Calculated estimated Vickers hardness, elastic constant C33, Debye temperature and mean nearest-neighbour distance of crystals of space group R3m

We consider 14 crystals of space group R3m. Their estimated Vickers hardness, elastic constant C33, Debye temperature and mean nearest-neighbour distance were calculated at the LDA level with CP2K and are listed in the table.

```
crystal     estimated Vickers hardness (GPa)  C33 (GPa)  elastic Debye temperature (K)  mean nearest-neighbour distance (Å)
Al2AsP                                     7      160.9                         457.80                                 2.37
SiGe9                                      9      168.1                         389.67                                 2.40
Si7Sn3                                     8      161.9                         412.35                                 2.43
Al3GaSbAs3                                 6      138.2                         347.85                                 2.46
AlGaIn2Sb4                                 4       96.8                         230.43                                 2.68
Ga2AsP                                     8      168.2                         387.46                                 2.36
Ge5Sn2C                                    8      174.8                         344.00                                 2.31
GaAlAs2                                    7      151.0                         364.44                                 2.45
GaBN2                                     21      684.2                         838.05                                 1.64
AlBAs2                                    10      237.7                         482.85                                 2.16
GaBP2                                     13      293.9                         616.47                                 2.06
AlGaSbAs                                   6      129.1                         316.48                                 2.49
Al4Sb3As                                   5      118.5                         313.28                                 2.56
AlIn3Sb3P                                  4      100.5                         237.76                                 2.57
```

As a rule, though not without exceptions, the crystals with the higher elastic constants C33 show the smaller mean nearest-neighbour distances. SiGe9 runs against this trend. Its elastic constant C33 is higher than that of Al2AsP (168.1 GPa against 160.9 GPa), yet its mean nearest-neighbour distance is larger (2.40 Å against 2.37 Å). Averaged over the 3 crystals that contain boron, the elastic constant C33 is 405.3 GPa. For the remaining crystals, the average is 142.5 GPa. The values of the elastic constant C33 span a range between AlGaIn2Sb4, at 96.8 GPa, and GaBN2, at 684.2 GPa.